This table holds calculated values of the work function and surface energy for 18 films that contain niobium. All calculations used PBEsol and were run in GPAW.

```
crystal           crystal structure    film  work function (eV)  surface energy (J/m²)
NbSeBr(001)                   F-43m   5.2 Å               4.621                    0.3
NbMo(100)                      P2/m   9.3 Å               3.811                    3.1
Ti2NbN3(001)                   Immm  13.6 Å               3.489                    2.8
TaNbP4(010)                      Cm   4.9 Å               4.434                    2.2
TaNbC2(10-10)                 P-3m1  13.5 Å               4.664                    2.3
Ba2TiNbS6(10-10)              P-3m1  17.5 Å               3.737                    0.3
TaNbW2Mo2(010)                 Amm2   6.8 Å               4.816                    3.2
NbW3(010)                      Cmmm   4.5 Å               4.665                    3.2
TiNbCN(11-20)                   R3m   7.6 Å               3.569                    3.2
NbMn(010)                      Cmmm  13.4 Å               4.496                    2.3
NbVN2(11-20)                   P3m1   4.6 Å               3.661                    1.5
NbWSi4(010)                  P2_1/m   4.6 Å               4.285                    2.3
NbC(110)                zinc blende  10.2 Å               3.904                    2.2
TaNbSb2(010)                   Imm2   7.4 Å               4.559                    1.9
NbAlCoRu(110)                  P4mm   8.7 Å               4.558                    2.0
TaNb(110)                 CsCl type  13.9 Å               4.715                    2.4
Nb2AlC(10-10)              P6_3/mmc  13.4 Å               4.060                    3.1
NbS2(001)                    rutile   8.2 Å               4.792                    0.9
```

In this table, the surface energy and the work function show no clear relation. The largest work function belongs to TaNbW2Mo2(010), at 4.816 eV. The smallest belongs to Ti2NbN3(001), at 3.489 eV.